This table gives the volume per atom and density of 6 crystals that contain niobium. Every value was computed with r2SCAN using the unnamed plane-wave code.

```json
[
  {"crystal": "Ta4Nb", "structure": "I4/m", "volume per atom (Å³)": 18.066, "density (g/cm³)": 15.014},
  {"crystal": "LiZrNbCu", "structure": "Pmm2", "volume per atom (Å³)": 16.383, "density (g/cm³)": 6.452},
  {"crystal": "TaNb2P3", "structure": "Cm", "volume per atom (Å³)": 15.891, "density (g/cm³)": 8.006},
  {"crystal": "Ta5NbC3", "structure": "Cm", "volume per atom (Å³)": 13.855, "density (g/cm³)": 13.765},
  {"crystal": "TaNbRuC", "structure": "P-6m2", "volume per atom (Å³)": 13.778, "density (g/cm³)": 11.659},
  {"crystal": "Nb2Mo2CN3", "structure": "P3m1", "volume per atom (Å³)": 10.500, "density (g/cm³)": 8.535}
]
```

Ta4Nb has the largest volume per atom in the table, at 18.066 Å³, and Nb2Mo2CN3 the smallest, at 10.500 Å³. Here, volume per atom and density show no consistent connection. Dividing mean atomic mass by volume per atom gives density. The factor 1.6605 converts u per Å³ into g/cm³. The 3 crystals that contain carbon have a mean volume per atom of 12.711 Å³, the others one of 16.780 Å³.